Listed are 10 films that contain gallium and their band gap, ionisation energy and electron affinity. The calculations used WC and were carried out in GPAW. The structures were relaxed with a different method, PBE, before these calculations.

```
crystal          crystal structure    film  band gap (eV)  ionisation energy (eV)  electron affinity (eV)
Ga2SbAs(11-20)                 R3m  10.6 Å           0.46                    4.62                     4.2
GaInSbAs(11-20)                R3m   6.6 Å           0.23                    4.74                     4.5
AlGa2Sb2As(100)               Imm2   4.3 Å           0.86                    4.83                     4.0
Ga3SbAsP(11-20)               P3m1   6.2 Å           0.32                    5.04                     4.7
GaAs(110)              zinc blende   4.1 Å           1.56                    5.18                     3.6
Ga3In2P5(100)                 Imm2   6.0 Å           0.67                    5.37                     4.7
GaP(110)               zinc blende   5.8 Å           0.49                    5.43                     4.9
Ga5AsP4(010)                    Cm   3.9 Å           1.83                    5.57                     3.7
GaAlN2(11-20)                  R3m   9.5 Å           1.97                    5.75                     3.8
Ga3AlN4(11-20)                P3m1   6.4 Å           1.96                    5.94                     4.0
```

GaP(110) has the largest electron affinity in the table, 4.9 eV. The smallest electron affinity belongs to GaAs(110), at 3.6 eV. The electron affinity mostly runs against the band gap. A larger band gap usually comes with a smaller electron affinity. Compare GaP(110) with GaInSbAs(11-20). With 0.49 eV against 0.23 eV, GaP(110) has the larger band gap. Its electron affinity, however, is larger, at 4.9 eV against 4.5 eV. Crystals that contain phosphorus, 4 in all, average 4.5 eV in electron affinity, against 4.0 eV for the rest.